For each of 9 crystals that contain selenium, the file records the effective hole mass and band gap as calculated with rev-vdW-DF2 using CP2K. All structures were relaxed with r2SCAN+D3(BJ) in an earlier step, and were not relaxed again for these calculations.

| crystal | hole mass (mₑ) | band gap (eV) |
|---|---|---|
| W2SeS3 (Cm) | 0.713 | 0.95 |
| HfSeS (C2/m) | 0.263 | 0.61 |
| ZrHf3Se3S5 (Pm) | 0.289 | 0.65 |
| H3Se2C4NO (P-1) | 0.475 | 0.68 |
| Hf2Sn2Se5S3 (Cm) | 0.517 | 0.67 |
| ZrHfSn4Se4S8 (Cm) | 0.327 | 0.58 |
| ZrHf3Se3S5 (Cm) | 0.283 | 0.58 |
| W2Se3S (C2/m) | 0.819 | 0.91 |
| Ga3In3Se4S2 (Cm) | 0.240 | 0.62 |

As a rule, though not without exception, a larger effective hole mass is accompanied by a larger band gap in this set. The trend does not hold for ZrHfSn4Se4S8 and Ga3In3Se4S2. Although ZrHfSn4Se4S8 has the larger effective hole mass of the two (0.327 mₑ versus 0.240 mₑ), its band gap of 0.58 eV is smaller than that of Ga3In3Se4S2 (0.62 eV).